Calculated maximum gap near the Fermi level, maximum shift of a host atom and outward shift of the neighbours of point defects in crystals that contain oxygen

Here we collect calculated maximum gap near the Fermi level, maximum shift of a host atom and outward shift of the neighbours for 6 point defects in crystals that contain oxygen. The calculations used PBEsol and were run in Quantum ESPRESSO.

```
crystal    crystal structure                                                                            defect  max. gap near the Fermi level (eV)  max. shift of a host atom (Å)  mean outward shift of neighbours (Å)
MgZn2CdO4               P3m1                               O vacancy (next to 1 Mg and 3 Zn), cell of 31 atoms                                0.32                            0.1                                -0.076
Mg2SiGeO6                 R3                                        Mg vacancy (site 1 of 2), cell of 39 atoms                                4.39                            0.1                                 0.077
HfO2                P4_2/nmc               Hf vacancy, +3% biaxial strain in the (001) plane, cell of 23 atoms                                3.81                            0.2                                 0.148
MgZn2O3                 Imm2  O vacancy (site 1 of 3), +1% biaxial strain in the (100) plane, cell of 29 atoms                                2.20                            0.2                                -0.206
LaYP2O8                I-4m2                                         P vacancy (site 2 of 2), cell of 35 atoms                                2.80                            0.4                                -0.170
BPO4                     I-4                                                 P-on-B antisite, cell of 30 atoms                                3.70                            0.7                                 0.138
```

The maximum gap near the Fermi level is largest for the Mg vacancy in Mg2SiGeO6 (4.39 eV) and smallest for the O vacancy in MgZn2CdO4 (0.32 eV). The outward shift of the neighbours and the maximum gap near the Fermi level tend to go together in this table: a larger outward shift of the neighbours usually comes with a larger maximum gap near the Fermi level. The trend does not hold for the O vacancy in MgZn2CdO4 and the O vacancy in MgZn2O3. The outward shift of the neighbours is -0.076 Å for the O vacancy in MgZn2CdO4 and -0.206 Å for the O vacancy in MgZn2O3, while the maximum gap near the Fermi level is 0.32 eV and 2.20 eV respectively, so the maximum gap near the Fermi level of the O vacancy in MgZn2CdO4 is smaller.